## Calculated Fermi velocity, maximum atomic spin moment and degree of spin polarisation near the Fermi level of crystals of three elements

The table below lists the calculated Fermi velocity, maximum atomic spin moment and degree of spin polarisation near the Fermi level of 9 crystals of three elements. All values were obtained with LDA (VWN) in FLEUR MaX-R8.1. The calculations start from structures that had already been relaxed with PBE.

| crystal | structure | mean Fermi velocity (×10⁵ m/s) | max. spin moment of an atom (μB) | degree of spin polarisation (%) |
|---|---|---|---|---|
| Co2NiAg | P4/mmm | 2.36 | 1.75 | 79.6 |
| Fe2CoCu | P2/m | 2.68 | 2.47 | 48.9 |
| HfCrN2 | P4/mmm | 5.64 | 2.51 | 15.9 |
| Mn2ZnCd | P4/mmm | 3.11 | 3.13 | 65.7 |
| MnFe2Au | Pmm2 | 2.40 | 3.22 | 35.5 |
| MnNi2Pt | P2/m | 3.01 | 3.31 | 28.6 |
| Mn2ZnPd | P4/mmm | 4.08 | 3.54 | 39.6 |
| MnCd2Rh | Heusler | 4.35 | 3.68 | 30.4 |
| SmLuIn2 | Heusler | 1.11 | 5.67 | 78.1 |

There is a broad tendency for the Fermi velocity to be lower in crystals whose degree of spin polarisation near the Fermi level is higher. Compare Mn2ZnCd with MnFe2Au. The degree of spin polarisation near the Fermi level is higher for Mn2ZnCd (65.7 % against 35.5 %), but the Fermi velocity of Mn2ZnCd is higher (3.11 ×10⁵ m/s against 2.40 ×10⁵ m/s). Of all the entries, HfCrN2 reaches the highest Fermi velocity, 5.64 ×10⁵ m/s, whereas SmLuIn2 shows the lowest, 1.11 ×10⁵ m/s.